# Calculated band gap, effective hole mass and effective electron mass of crystals that contain selenium

The table below lists the band gap, effective hole mass and effective electron mass of 9 crystals that contain selenium, as calculated with GLLB-SC in GPAW 26.7.0. It should be mentioned that the crystal structures had been relaxed with r2SCAN before these values were calculated. The mean atomic mass is given for reference. It is determined by the formula rather than by the calculations.

| crystal | structure | mean atomic mass (u) | band gap (eV) | hole mass (mₑ) | electron mass (mₑ) |
|---|---|---|---|---|---|
| Cd5Se4S | R3m | 91.00 | 1.440 | 0.3 | 0.1 |
| Cd3HgSe2S2 | Cm | 94.99 | 1.124 | 0.3 | 0.1 |
| GaInCdSe4 | I-4 | 87.55 | 2.226 | 0.4 | 0.2 |
| Mg3Zn3Cd2Se8 | Cmm2 | 70.35 | 2.804 | 0.4 | 0.2 |
| Zn3SeS2 | P3m1 | 56.54 | 2.584 | 0.4 | 0.2 |
| Cd4TeSeS2 | Pm | 90.04 | 1.117 | 0.6 | 0.1 |
| Mg2ZnCdSeS3 | Cm | 50.19 | 3.762 | 0.6 | 0.2 |
| TiSnSe4 | I-4 | 80.41 | 1.288 | 0.7 | 0.6 |
| Mg3Se2S | Cmc2_1 | 43.82 | 5.370 | 0.8 | 0.3 |

A higher mean atomic mass is generally accompanied by a smaller band gap in this table. Consider, as a counterexample, Cd5Se4S and Cd4TeSeS2. The mean atomic mass is 91.00 u for Cd5Se4S and 90.04 u for Cd4TeSeS2, whereas the band gap is 1.440 eV and 1.117 eV, so the band gap of Cd5Se4S is larger despite its higher mean atomic mass. The band gap is largest for Mg3Se2S, which reaches 5.370 eV, and smallest for Cd4TeSeS2, which has 1.117 eV. For the 3 crystals that contain magnesium, the mean band gap amounts to 3.979 eV, compared with 1.630 eV for the remainder of the table.